The table below gives the volume per atom and density of 8 crystals of two elements, as calculated with PBE+D3 in JDFTx 1.7.0.

\begin{tabular}{lrrr}
\hline
crystal & structure & volume per atom (Å³) & density (g/cm³) \\
\hline
ZrB2 & P6/mmm & 10.07 & 6.2 \\
HfO2 & fluorite & 10.78 & 10.8 \\
HfC & rock salt & 12.37 & 12.8 \\
MoSi2 & I4/mmm & 13.26 & 6.3 \\
PtS2 & CdI2 type & 17.19 & 8.3 \\
SnO & P4/nmm & 18.07 & 6.2 \\
MnSe & rock salt & 18.96 & 5.9 \\
CaSi2 & R-3m & 21.98 & 2.4 \\
\hline
\end{tabular}

The largest volume per atom in the table is found for CaSi2 (21.98 Å³), and the smallest for ZrB2 (10.07 Å³). The density and the volume per atom broadly run in opposite directions: the crystals with a higher density mostly have a smaller volume per atom. This does not hold for PtS2 and ZrB2. The density of PtS2 is higher (8.3 g/cm³ against 6.2 g/cm³), but its volume per atom is larger, at 17.19 Å³ against 10.07 Å³. That PtS2 is denser than ZrB2, despite its larger volume per atom, follows from its heavier atoms: 86.40 u on average, compared with 37.61 u. Density equals mean atomic mass divided by volume per atom, and the difference in mass is the larger effect here.